Calculations with PW91 in FLEUR provide the Fermi velocity and density of states near the Fermi level of the 12 crystals with the fcc structure shown in the table below. The structures used here are those obtained from a previous relaxation with PBEsol.

| crystal | mean Fermi velocity (×10⁵ m/s) | DOS within 0.2 eV of the Fermi level (states/eV per atom) |
|---|---|---|
| Pt | 4.36 | 1.78 |
| Ti | 3.59 | 1.64 |
| Nb | 5.17 | 1.50 |
| Mn | 4.15 | 1.44 |
| Zr | 5.08 | 1.43 |
| Hf | 4.84 | 1.41 |
| Rh | 6.17 | 1.29 |
| Ta | 5.75 | 1.20 |
| Ru | 6.95 | 1.06 |
| Sb | 13.91 | 0.70 |
| Li | 7.97 | 0.49 |
| Au | 13.42 | 0.28 |

- Crystals with a higher Fermi velocity tend, on the whole, to have a lower density of states near the Fermi level.
- One departure concerns Nb and Hf. With a Fermi velocity of 5.17 ×10⁵ m/s, Nb exceeds Hf (4.84 ×10⁵ m/s), while its density of states near the Fermi level, at 1.50 states/eV per atom, is higher than that of Hf, at 1.41 states/eV per atom.
- The Fermi velocity is highest for Sb, at 13.91 ×10⁵ m/s, and lowest for Ti, at 3.59 ×10⁵ m/s.